Fermi velocity and density of states near the Fermi level calculated for crystals that contain aluminium

The table lists the Fermi velocity and density of states near the Fermi level of 16 crystals that contain aluminium, as calculated with PBE in CP2K 2026.2. All crystal structures had first been relaxed with PBEsol before the values were calculated. Unlike the other values, the mean atomic mass follows from the chemical formula.

```
crystal,structure,mean Fermi velocity (×10⁵ m/s),DOS within 0.2 eV of the Fermi level (states/eV per atom),mean atomic mass (u)
Al2Cu,CdI2 type,10.124,0.241,39.17
AlAg3,I4/mmm,10.729,0.308,87.65
Al3Cu,C2/m,11.139,0.345,36.12
Al2CuPt,P-3m1,8.656,0.394,78.15
AlGa,R-3m,14.002,0.403,48.35
TiAl3,I4/mmm,4.679,0.429,32.20
ZnAl2Pt,P-3m1,8.294,0.448,78.61
AlNiCu2,P2/m,5.389,0.450,53.19
Al2CdPt,P-3m1,7.285,0.517,90.36
Al2CoW,P4/mmm,4.142,0.534,74.18
TaAlNiIr,P4mm,4.892,0.552,114.71
Al3Co,P-6m2,4.102,0.577,34.97
Zr3Al,Cu3Au type,3.555,0.701,75.16
TiAl,P4/nmm,3.272,0.926,37.42
AlRu2W,Heusler,2.583,0.980,103.24
AlRh3,P-6m2,2.993,1.201,83.93
```

The density of states near the Fermi level is mostly lower where the Fermi velocity is higher. An exception is formed by AlGa and Al2Cu: the Fermi velocity of AlGa (14.002 ×10⁵ m/s) is higher than that of Al2Cu (10.124 ×10⁵ m/s), yet its density of states near the Fermi level (0.403 states/eV per atom) is higher than that of Al2Cu (0.241 states/eV per atom). Of all entries, the Fermi velocity is highest for AlGa (14.002 ×10⁵ m/s) and lowest for AlRu2W (2.583 ×10⁵ m/s).